### Results for crystals of space group P3m1 that contain tellurium: band gap and lattice parameter a

We calculated the band gap and lattice parameter a of 16 crystals of space group P3m1 that contain tellurium with PBE+D3. The runs were done in CP2K 2026.2. The table below collects the results. Some of these crystals exist only on paper. The calculations do not show which of them can be made.

| crystal | band gap (eV) | a (Å) |
|---|---|---|
| HgCdTe2 | 0.0 | 4.6333 |
| HgPbTe2 | 0.3 | 4.6174 |
| CdPbTe2 | 0.6 | 4.6087 |
| Cd3Te2Se | 0.3 | 4.5445 |
| Cd2TeSe | 0.2 | 4.4890 |
| BiSbTe2 | 0.0 | 4.4304 |
| ZnPbTe2 | 0.3 | 4.3824 |
| Cd3TeSeS | 0.0 | 4.3636 |
| ZnCdTeSe | 0.7 | 4.3277 |
| Bi6TeSe5 | 0.0 | 4.3130 |
| Cd2Hg2TeS3 | 0.0 | 4.2927 |
| Zn2Cd2TeS3 | 0.0 | 4.0706 |
| Zn4TeSe2S | 0.4 | 4.0366 |
| Ga4TeSe3 | 0.5 | 3.8873 |
| Sn3TeSeS4 | 0.0 | 3.8080 |
| Al4TeSeS2 | 0.6 | 3.7542 |

In this set, the band gap does not follow the lattice parameter a in any clear way. The lattice parameter a reaches its maximum of 4.6333 Å for HgCdTe2. Its minimum, 3.7542 Å, belongs to Al4TeSeS2. A similar lattice parameter a does not imply a similar band gap here. HgPbTe2 and CdPbTe2 have lattice parameters a of 4.6174 Å and 4.6087 Å but band gaps of 0.3 eV and 0.6 eV.